Films with (010) faces: surface energy and work function

We calculated the surface energy and work function of 14 films with (010) faces with PBE, using GPAW. The values are collected below.

```
crystal         crystal structure    film  surface energy (J/m²)  work function (eV)
Zr2HfN3(010)                 Pmmn   6.9 Å                    1.4               2.189
HfPtSi2(010)               Pmc2_1  13.6 Å                    2.4               3.448
TaNb2C3(010)                 Immm   9.0 Å                    1.5               3.523
Zr2HfMoC4(010)                 Cm   4.9 Å                    3.0               3.591
YTlGe(010)                   Cmcm   5.2 Å                    0.9               3.677
TaNb3O8(010)                 Cmmm  10.5 Å                    0.9               3.767
Hg(010)                       bcc  16.9 Å                    0.1               4.219
Ga(010)                      Cmce   7.8 Å                    0.7               4.266
WSiGe(010)                   Cmmm   8.1 Å                    1.7               4.368
NiCu4Ag(010)                   Cm   7.4 Å                    1.4               4.503
TiW2(010)                    Cmmm  13.5 Å                    2.7               4.550
InAs(010)               rock salt   6.1 Å                    0.6               4.556
Pt2SiGe(010)               Pmc2_1  12.2 Å                    1.6               4.616
WMoSi2Ge2(010)                 Cm   9.8 Å                    2.2               4.748
```

- The work function varies without a clear pattern when the crystals are ordered by surface energy.
- Across the table the work function ranges from 2.189 eV for Zr2HfN3(010) to 4.748 eV for WMoSi2Ge2(010).
- Among the 3 crystals that contain hafnium, the work function averages 3.076 eV. The other crystals average 4.254 eV.